# Formation energy and volume per atom of crystals that contain lanthanum

The following table summarizes the formation energy and volume per atom of 18 crystals that contain lanthanum, as calculated with VASP at the PBEsol level. The mean atomic mass is included for reference and is derived from the chemical formula rather than from the calculations.

| crystal | structure | mean atomic mass (u) | formation energy (eV/atom) | volume per atom (Å³) |
|---|---|---|---|---|
| La3Au | P6_3/mmc | 153 | -0.275 | 28.2 |
| La5Sb3 | P6_3/mcm | 132 | -1.024 | 31.6 |
| La4Te3S | Pm-3m | 121 | -1.671 | 30.8 |
| LaYSb2 | P4/mmm | 118 | -1.195 | 31.2 |
| LaPt2Si2 | I4/mmm | 117 | -1.073 | 17.9 |
| LaCoSb3 | C2/m | 113 | -0.429 | 24.3 |
| LaZnRu2 | P6_3/mmc | 102 | -0.124 | 17.6 |
| La2ZnPbO6 | P4/mmm | 65 | -2.094 | 13.6 |
| LaLuIn2O6 | R32 | 64 | -2.495 | 13.5 |
| KLaSnBiO6 | F-43m | 60 | -1.852 | 14.6 |
| LaYCuS4 | I4mm | 60 | -1.538 | 19.7 |
| LaYTa2O8 | Cm | 60 | -3.242 | 15.7 |
| La2Ti2TeO5 | P4/mmm | 58 | -2.655 | 15.3 |
| La2CoO4 | Cmce | 57 | -2.733 | 12.9 |
| LaV2BiO6 | R32 | 55 | -2.416 | 11.6 |
| LaGaO3 | Pnma | 51 | -2.815 | 11.8 |
| Sr3LaTaAl3O12 | Amm2 | 43 | -3.122 | 11.4 |
| La2AlBO6 | P4/mmm | 41 | -2.956 | 10.0 |

Among the crystals considered, La5Sb3 has the largest volume per atom, at 31.6 Å³, while the smallest volume per atom, 10.0 Å³, is obtained for La2AlBO6. Crystals with a higher mean atomic mass tend to have a larger volume per atom as well. A deviation is observed for La2ZnPbO6 compared with LaYCuS4. Its mean atomic mass is higher (65 u against 60 u), but its volume per atom (13.6 Å³) is smaller than that of LaYCuS4 (19.7 Å³). For the 3 crystals that contain antimony, the volume per atom averages 29.0 Å³, against 16.3 Å³ for all other entries.